## Drude plasma energy, density and lattice parameter a for a set of crystals of space group Pm-3m that contain oxygen

Values: Drude plasma energy, density and lattice parameter a of 9 crystals of space group Pm-3m that contain oxygen, obtained from r2SCAN calculations run in the unnamed plane-wave code.

| crystal | Drude plasma energy (eV) | density (g/cm³) | a (Å) |
|---|---|---|---|
| La4O | 4.6 | 6.741 | 5.2024 |
| La3ZrO | 3.8 | 6.591 | 5.0916 |
| Y3InO | 3.8 | 6.077 | 4.7714 |
| La3AlO | 3.9 | 5.967 | 5.0386 |
| La3MgO | 4.4 | 5.640 | 5.1242 |
| Y4O | 3.9 | 5.050 | 4.9624 |
| Y3AlO | 4.0 | 4.892 | 4.7195 |
| Sc3AlO | 3.7 | 3.536 | 4.3711 |
| Sc4O | 3.8 | 3.443 | 4.5538 |

Where the lattice parameter a is larger, the Drude plasma energy tends to be higher too. La3ZrO goes against this: its lattice parameter a is larger than that of Y3AlO (5.0916 Å against 4.7195 Å), yet its Drude plasma energy is lower (3.8 eV against 4.0 eV). In the series Sc4O 3.8 eV, Y4O 3.9 eV, La4O 4.6 eV, one element moves down its group and the Drude plasma energy rises at each step. The Drude plasma energy is highest for La4O, at 4.6 eV, and lowest for Sc3AlO, at 3.7 eV.